Calculated mean nearest-neighbour distance, elastic constant C12, elastic constant C33 and elastic constant C13 of crystals of space group R3m

This table contains 10 crystals of space group R3m and their mean nearest-neighbour distance, elastic constant C12, elastic constant C33 and elastic constant C13, each calculated with MACE-MPA-0 in MACE.

| crystal | mean nearest-neighbour distance (Å) | C12 (GPa) | C33 (GPa) | C13 (GPa) |
|---|---|---|---|---|
| CoAgSO | 2.250 | 74.2 | 125 | 74.0 |
| Co3Ag3Sn2 | 2.623 | 113.2 | 70 | 66.0 |
| MgHfO3 | 2.007 | 118.1 | 175 | 64.8 |
| Al4SbAs2P | 2.458 | 52.3 | 136 | 47.5 |
| AlGa7As6N2 | 2.285 | 60.8 | 150 | 46.1 |
| Al3Ga5As4P4 | 2.419 | 55.4 | 147 | 44.1 |
| YAlO3 | 1.978 | 87.1 | 176 | 38.5 |
| Zn2Hg2SeS3 | 2.433 | 38.3 | 107 | 34.9 |
| Al2In5Sb7 | 2.780 | 29.6 | 80 | 24.4 |
| BSbAsP | 2.162 | 42.6 | 81 | 22.7 |

Crystals with a higher elastic constant C33 tend to have a smaller mean nearest-neighbour distance. Al4SbAs2P and BSbAsP run against this tendency: Al4SbAs2P has the higher elastic constant C33 (136 GPa against 81 GPa), yet its mean nearest-neighbour distance is larger (2.458 Å against 2.162 Å). At 2.780 Å, the mean nearest-neighbour distance of Al2In5Sb7 is the largest in the set. That of YAlO3, 1.978 Å, is the smallest.